Screening of crystals of space group P-6: lattice parameter c and elastic constant C12

Calculations with PET-OMAD-S+D3(BJ) in UPET provided the lattice parameter c and elastic constant C12 of 6 crystals of space group P-6, which are presented in the following table. The column for mean atomic mass is derived from the chemical formulae rather than from the calculations.

| crystal | mean atomic mass (u) | c (Å) | C12 (GPa) |
|---|---|---|---|
| Ti3Si3N8 | 24.3 | 3.0223 | 160.6 |
| Hf3Si3N8 | 52.3 | 3.1284 | 129.5 |
| Hf3Ge3N8 | 61.8 | 3.2330 | 120.3 |
| Ge3Sn3N8 | 49.0 | 3.2217 | 73.5 |
| Zr3Si3N8 | 33.6 | 3.1310 | 69.9 |
| Zr3Ge3N8 | 43.1 | 3.2475 | 67.0 |

The elastic constant C12 ranges from 67.0 GPa for Zr3Ge3N8 to 160.6 GPa for Ti3Si3N8. An inverse relation between elastic constant C12 and lattice parameter c is apparent. Crystals whose elastic constant C12 is higher generally have a smaller lattice parameter c, though not in every case. An exception is Hf3Ge3N8. Its elastic constant C12 (120.3 GPa) is higher than that of Zr3Si3N8 (69.9 GPa), yet its lattice parameter c, 3.2330 Å, is larger than the 3.1310 Å of Zr3Si3N8. Moving down the group for the element that varies gives Ti3Si3N8 160.6 GPa, Zr3Si3N8 69.9 GPa, Hf3Si3N8 129.5 GPa, a sequence in which the elastic constant C12 follows no single direction. Crystals that contain germanium, 3 in number, show a mean elastic constant C12 of 86.9 GPa, while the others show 120.0 GPa.